**Results for films with (110) faces: surface energy and work function**

The table below lists the surface energy and work function of 12 films with (110) faces, all calculated with LDA in SIESTA.

```
crystal       crystal structure    film  surface energy (J/m²)  work function (eV)
FeNi(110)                P4/mmm   7.0 Å                   3.37                4.60
MnCoNi2(110)               Pmmm   7.9 Å                   2.90                5.19
AuSn4(110)                 Ccce   5.7 Å                   0.65                4.39
Cu(110)                     fcc   8.8 Å                   2.51                4.58
AlCo(110)             CsCl type   9.9 Å                   2.70                4.91
TiRu(110)             CsCl type  12.8 Å                   3.08                4.38
Pd(110)                     fcc   9.6 Å                   2.32                5.21
Al2PtRh(110)             P4/mmm  11.0 Å                   1.61                4.86
NbP(110)                 I4_1md   8.2 Å                   2.69                3.98
MnZnS2(110)              P4/mmm   4.9 Å                   0.57                4.53
NiCu(110)                P4/mmm  10.3 Å                   2.87                4.95
AuPd(110)                P4/mmm  12.0 Å                   1.96                5.69
```

In this table, knowing the work function of a crystal said little about its surface energy. The surface energy was highest for FeNi(110) (3.37 J/m²) and lowest for MnZnS2(110) (0.57 J/m²).